Calculated longitudinal speed of sound, shear modulus and density for crystals of three elements

Below are the longitudinal speed of sound, shear modulus and density of 10 crystals of three elements. They were calculated with UPET, using PET-OMAD-S.

\begin{tabular}{lrrrr}
\hline
crystal & structure & longitudinal speed of sound (km/s) & shear modulus (GPa) & density (g/cm³) \\
\hline
Ga4As3N & P-43m & 5.1 & 45.58 & 5.5 \\
Zr4AlGe & P-6m2 & 5.2 & 55.36 & 6.6 \\
SrPdTe & I4\_1md & 3.7 & 22.61 & 6.7 \\
Zr2MoN3 & P-3m1 & 6.8 & 79.75 & 8.0 \\
AlInBi2 & R-3m & 2.9 & 15.98 & 8.4 \\
HfTa2Si6 & C222 & 6.0 & 116.06 & 8.9 \\
ZrHfN2 & P3m1 & 6.4 & 148.62 & 10.7 \\
Pt4As7N & R3 & 4.7 & 70.45 & 10.8 \\
InAu2Sn & P-6m2 & 3.1 & 22.22 & 11.8 \\
ZrTa2C3 & I4/mmm & 6.4 & 156.74 & 11.8 \\
\hline
\end{tabular}

The calculated shear modulus was highest for ZrTa2C3 (156.74 GPa) and lowest for AlInBi2 (15.98 GPa). Crystals with a higher longitudinal speed of sound mostly had a higher shear modulus as well. Zr2MoN3 was an exception when compared with ZrHfN2. Its longitudinal speed of sound was higher, 6.8 km/s against 6.4 km/s, and yet its shear modulus was lower, 79.75 GPa against 148.62 GPa. Averaged over the 4 crystals that contain zirconium, the shear modulus was 110.12 GPa. For the remaining crystals the mean was 48.82 GPa.